The following values of ionisation energy, minimum direct gap and electron affinity were calculated for 6 films that contain lithium with LDA, using VASP. The calculations used structures previously relaxed with PBE.

```
crystal,crystal structure,film,ionisation energy (eV),minimum direct gap (eV),electron affinity (eV)
Li2Nb2SO5(10-11),–,"9 Å, S at the surface",7.2,2.45,4.78
LiLaTiO4(100),P4/nmm,9.4 Å,5.3,2.23,3.17
Li2Nb2SeO5(10-11),–,"9 Å, Se at the surface",6.8,2.08,4.82
LiInTe2(110),I-42d,9.2 Å,5.8,1.56,4.24
LiGaSe2(11-20),R3m,8.1 Å,5.9,1.20,4.74
LiBC(11-20),P6_3/mmc,4.1 Å,4.0,0.48,3.84
```

Li2Nb2SeO5(10-11) shows the largest electron affinity, 4.82 eV, while LiLaTiO4(100) shows the smallest electron affinity, 3.17 eV. Crystals with a higher ionisation energy tend to have a larger electron affinity. Li2Nb2SO5(10-11) and Li2Nb2SeO5(10-11) run against this tendency: Li2Nb2SO5(10-11) has the higher ionisation energy (7.2 eV against 6.8 eV), yet its electron affinity is smaller (4.78 eV against 4.82 eV).